## Table of band gaps for crystals of space group Pm

The table below lists the band gaps of 9 crystals of space group Pm, as calculated with r2SCAN+rVV10 in VASP 6.6.1. The crystal structures used here had previously been relaxed with PBEsol. Mean atomic masses were derived from the formulas and are not outputs of the calculations. It cannot be concluded from these calculations that all of the crystals can be prepared, and some of them exist only on paper.

```
crystal       band gap (eV)  mean atomic mass (u)
LiSc2NbO6               4.2                    29
Be3CdO4                 2.2                    25
Al6Sb2AsP3              0.9                    48
B6Sb2AsP3               0.6                    40
Ga6Sb2AsP3              0.3                    69
Co2Ag2SiGe3             0.0                    72
Al8InBSb4As6            0.0                    64
PdPt3Si4                0.0                   100
In6Sb2AsP3              0.0                    92
```

In B6Sb2AsP3 0.6 eV, Al6Sb2AsP3 0.9 eV, Ga6Sb2AsP3 0.3 eV, In6Sb2AsP3 0.0 eV, where one element is exchanged for successive members of the same group, the band gap follows no consistent direction. In general, the mean atomic mass is lower where the band gap is larger. Compare LiSc2NbO6 and Be3CdO4: the band gap is larger for LiSc2NbO6 (4.2 eV against 2.2 eV), whereas the mean atomic mass of LiSc2NbO6 is higher (29 u against 25 u). This does not follow the tendency. Separating the 5 crystals that contain arsenic from the others gives mean band gaps of 0.4 eV and 1.6 eV, respectively.